## Table of maximum shift of a host atom, density of states near the Fermi level and outward shift of the neighbours for point defects in crystals that contain niobium

This table contains calculated values of the maximum shift of a host atom, density of states near the Fermi level and outward shift of the neighbours for 14 point defects in crystals that contain niobium. The calculations were made with PBE+D3(BJ) in VASP 6.6.1.

```
crystal      crystal structure                                             defect  max. shift of a host atom (Å)  DOS within 0.4 eV of the Fermi level (states/eV per atom)  mean outward shift of neighbours (Å)
NbW2MoSe8                 Pmm2   Se-on-W antisite (site 2 of 2), cell of 24 atoms                          0.491                                                       0.47                                  0.19
NbSeS                   P6_3mc                        S vacancy, cell of 23 atoms                          0.361                                                       0.59                                  0.18
Nb2PdS3O3                   Cm          O vacancy (site 2 of 3), cell of 26 atoms                          0.290                                                       0.16                                 -0.02
Ta2NbTe4Se2                 Cm  Nb-on-Te antisite (site 2 of 4), cell of 27 atoms                          0.231                                                       0.46                                  0.04
NbWSe2S2                  P3m1         S vacancy (next to 3 Nb), cell of 23 atoms                          0.210                                                       0.30                                  0.14
TaNbMo2S8                P-6m2                 S-on-Mo antisite, cell of 36 atoms                          0.126                                                       0.41                                  0.07
NbW3S8                    Pmm2          W vacancy (site 2 of 3), cell of 23 atoms                          0.113                                                       0.24                                  0.05
Ta3NbS8                   Pmm2         Ta vacancy (site 1 of 3), cell of 23 atoms                          0.098                                                       0.59                                  0.02
NbMo3S8                  P-6m2          S vacancy (site 1 of 4), cell of 35 atoms                          0.072                                                       0.23                                  0.01
Nb2W2Se3S5                P3m1          S vacancy (site 5 of 5), cell of 35 atoms                          0.055                                                       0.41                                 -0.03
NbVS4                    P-6m2                       Nb vacancy, cell of 23 atoms                          0.055                                                       0.56                                 -0.01
NbMoSe2S2                P-6m2                       Se vacancy, cell of 23 atoms                          0.050                                                       0.32                                 -0.05
NbW3Se4S4                 P3m1         Se vacancy (site 1 of 4), cell of 35 atoms                          0.014                                                       0.22                                  0.01
NbW2MoS8                  Pmm2   Mo-on-W antisite (site 2 of 2), cell of 24 atoms                          0.006                                                       0.24                                  0.00
```

Among the crystals listed, the maximum shift of a host atom is largest for the Se-on-W antisite in NbW2MoSe8 at 0.491 Å and smallest for the Mo-on-W antisite in NbW2MoS8 at 0.006 Å. Crystals with a larger outward shift of the neighbours tend to have a larger maximum shift of a host atom as well. This does not hold for the Ta vacancy in Ta3NbS8 and the O vacancy in Nb2PdS3O3. The outward shift of the neighbours of the Ta vacancy in Ta3NbS8 is larger, 0.02 Å against -0.02 Å, while its maximum shift of a host atom is smaller, 0.098 Å against 0.290 Å.